Each row gives the formation energy, density of states near the Fermi level and mean nearest-neighbour distance of one of 12 crystals that contain rhenium, as calculated with PBE+D3(BJ) in VASP.

```
crystal          formation energy (eV/atom)  DOS within 0.2 eV of the Fermi level (states/eV per atom)  mean nearest-neighbour distance (Å)
HfReSeS3 (P3m1)                     -0.8028                                                        0.5                               2.4855
ReMo2S6 (P3m1)                      -0.7911                                                        0.4                               2.3978
ReW2S6 (Cm)                         -0.7489                                                        0.5                               2.4010
ReMoS4 (R3m)                        -0.6819                                                        0.6                               2.3975
ReWS4 (P-6m2)                       -0.6511                                                        0.6                               2.4026
TaReSe3S (P3m1)                     -0.5258                                                        0.7                               2.5107
VReSe4 (P-6m2)                      -0.4177                                                        0.8                               2.4948
ReWSe4 (Cm)                         -0.3329                                                        0.4                               2.5163
VReTeSe3 (P3m1)                     -0.2995                                                        0.7                               2.5277
ReWTe2S2 (P3m1)                     -0.2695                                                        0.4                               2.5098
ReSnTeS3 (P3m1)                     -0.2031                                                        0.5                               2.6029
ReSnSe3S (P3m1)                     -0.0876                                                        0.6                               2.5908
```

The tendency is clear but not strict: a larger mean nearest-neighbour distance usually means a higher formation energy. The tendency fails for HfReSeS3 and ReMoS4. Although HfReSeS3 has the larger mean nearest-neighbour distance (2.4855 Å against 2.3975 Å), its formation energy is lower (-0.8028 eV/atom against -0.6819 eV/atom). Of all entries, ReSnTeS3 has the largest mean nearest-neighbour distance, at 2.6029 Å, and ReMoS4 the smallest, at 2.3975 Å.